Log entry, crystals that contain sulfur: band gap and effective electron mass

We ran RPBE calculations in Quantum ESPRESSO on 6 crystals that contain sulfur and collected their band gap and effective electron mass in the table below. The atomic positions and cell shapes used here were obtained earlier with PBE. No calculation is needed for the mean atomic mass: it follows from the chemical formula.

```
crystal             band gap (eV)  electron mass (mₑ)  mean atomic mass (u)
InPS4 (I-4)                  2.46               0.460                    46
Ca3Se2S (P3m1)               2.16               0.602                    52
Hf2TeSO10 (Pmc2_1)           1.69               1.101                    48
ZnCd3SeS3 (Amm2)             1.17               0.124                    72
Zn3CdSeS3 (Amm2)             1.17               0.149                    60
Sc2ZrS2N2 (P-6m2)            0.68               0.857                    39
```

Where the effective electron mass is larger, the mean atomic mass is usually lower. An exception to watch for is Ca3Se2S. Its effective electron mass of 0.602 mₑ is above the 0.460 mₑ of InPS4, and still its mean atomic mass (52 u) is higher than that of InPS4 (46 u).